The table lists the effective hole mass, formation energy and effective electron mass of 9 crystals that contain zirconium, calculated with r2SCAN in the unnamed code. The mean atomic mass is not a result of the calculations. It follows directly from the chemical formula.

| crystal | structure | hole mass (mₑ) | formation energy (eV/atom) | electron mass (mₑ) | mean atomic mass (u) |
|---|---|---|---|---|---|
| Zr2Si3GeO12 | P2 | 2.72 | −2.96 | 1.05 | 29.5 |
| Zr2HfSiO8 | Pm | 2.13 | −3.38 | 0.76 | 43.1 |
| Zr2Sn3O10 | Cmmm | 1.76 | −2.58 | 0.45 | 46.6 |
| Zr2SO3 | Pmn2_1 | 1.28 | −3.02 | 0.52 | 43.8 |
| Zr3HfO8 | P4/mmm | 0.72 | −3.70 | 0.91 | 48.3 |
| ZrO2 | fluorite | 0.71 | −3.69 | 0.85 | 41.1 |
| ZrSnPb2O6 | Pmm2 | 0.67 | −2.14 | 0.35 | 72.0 |
| Zr2SnPbO6 | Pmm2 | 0.60 | −2.66 | 0.36 | 60.4 |
| Zr4Hf2Ni3Pt3Ge6 | P-4m2 | 0.47 | −0.95 | 0.62 | 106.6 |

The mean atomic mass mostly runs against the effective hole mass: crystals with a larger effective hole mass generally show a lower mean atomic mass. The trend does not hold for Zr2Sn3O10 and ZrO2. Although Zr2Sn3O10 has the larger effective hole mass, 1.76 mₑ compared with 0.71 mₑ, its mean atomic mass of 46.6 u is higher than that of ZrO2, 41.1 u.